C-axis product of resistivity and mean free path and basal-plane Drude plasma energy for crystals with the hcp structure

The table below lists the c-axis product of resistivity and mean free path and basal-plane Drude plasma energy of 9 crystals with the hcp structure, calculated at the LDA level with FLEUR. The geometries used here are those obtained from an earlier relaxation with PBEsol.

```
crystal,c-axis product of resistivity and mean free path (×10⁻¹⁶ Ω m²),basal-plane Drude plasma energy (eV)
Sc,5.0,3.25
Lu,5.9,3.78
Zr,9.3,4.01
Be,25.6,5.99
Re,4.4,7.26
Cd,11.6,7.79
Os,4.3,8.14
Zn,8.4,8.60
In,6.6,9.52
```

Be shows the largest c-axis product of resistivity and mean free path in the table, at 25.6 ×10⁻¹⁶ Ω m², whilst Os shows the smallest, at 4.3 ×10⁻¹⁶ Ω m². In this table there is no clear relationship between c-axis product of resistivity and mean free path and basal-plane Drude plasma energy.